# Calculated volume per atom and formation energy of crystals that contain iridium

The table lists the volume per atom and formation energy of 17 crystals that contain iridium, calculated with vdW-DF-C09 in SIESTA. The mean atomic mass follows directly from the formula and is not a calculated value.

| crystal | volume per atom (Å³) | formation energy (eV/atom) | mean atomic mass (u) |
|---|---|---|---|
| IrO2 (Pa-3) | 9.61 | −1.101 | 75 |
| NbV2IrO8 (C2/m) | 10.39 | −2.412 | 43 |
| IrO2 (rutile) | 10.60 | −1.040 | 75 |
| SrIrO3 (cubic perovskite) | 12.29 | −1.903 | 66 |
| Ta3AlCo6Ir2 (Cm) | 13.03 | −0.280 | 109 |
| IrSi (P2_13) | 13.40 | −0.646 | 110 |
| IrRu5 (R32) | 13.53 | −0.041 | 116 |
| IrRu3 (Imm2) | 13.58 | −0.047 | 124 |
| Ir4Si3Ge (R3) | 13.74 | −0.484 | 116 |
| IrRu (C2/m) | 13.77 | −0.038 | 147 |
| Al6CuPt3Ir2 (Cmmm) | 14.00 | −0.788 | 100 |
| Ti5Ir3 (P4/mmm) | 14.93 | −0.786 | 102 |
| PdIrGe (Pm) | 15.03 | −0.200 | 124 |
| Pd3Pt2IrGe3 (Pm) | 15.23 | −0.349 | 124 |
| Al2Ir (P4/mmm) | 17.20 | −0.590 | 82 |
| LaIr5 (P6/mmm) | 17.52 | −0.218 | 183 |
| Pt2IrTe6 (C2/m) | 24.85 | −0.207 | 150 |

As a tendency, the mean atomic mass is higher where the formation energy is higher. An exception: IrRu5 has a higher formation energy than LaIr5 (−0.041 eV/atom against −0.218 eV/atom), and still its mean atomic mass of 116 u is lower than that of LaIr5, 183 u.